Computed elastic constant C12 and maximum zone-centre phonon frequency without LO shift across crystals that contain indium

Set: 10 crystals that contain indium. Quantities: elastic constant C12 and maximum zone-centre phonon frequency without LO shift. Source: SevenNet-l3i5 calculations in SevenNet. The column of mean atomic mass needs no calculation. The formula fixes it.

```
crystal      structure  mean atomic mass (u)  C12 (GPa)  max. phonon at Γ, no LO shift (cm⁻¹)
MgGa3InCdO8        R3m                    42     107.04                                662.92
YSc2InN4         I-4m2                    44     101.46                                502.67
MgIn4CdO8        F-43m                    52     110.78                                585.60
Y2Hf2InN5         R-3m                    72     112.46                                610.65
In3AsP2           P3m1                    80      36.36                                326.75
InRePb2O6        Fm-3m                    81      92.43                                720.00
In7As3P4           R3m                    82      35.20                                330.01
In2Cu3Rh3         R-3m                    91     130.68                                185.91
AlInTe2           R-3m                    99      18.96                                214.75
TaIn6Mo         P4/mmm                   121     136.98                                147.80
```

The maximum zone-centre phonon frequency without LO shift is highest for InRePb2O6 and lowest for TaIn6Mo. The two values are 720.00 cm⁻¹ and 147.80 cm⁻¹. In most cases, where the maximum zone-centre phonon frequency without LO shift is higher, the mean atomic mass is lower. Compare InRePb2O6 and YSc2InN4. InRePb2O6 has the higher maximum zone-centre phonon frequency without LO shift, 720.00 cm⁻¹ against 502.67 cm⁻¹. Its mean atomic mass, 81 u, is still higher than the 44 u of YSc2InN4.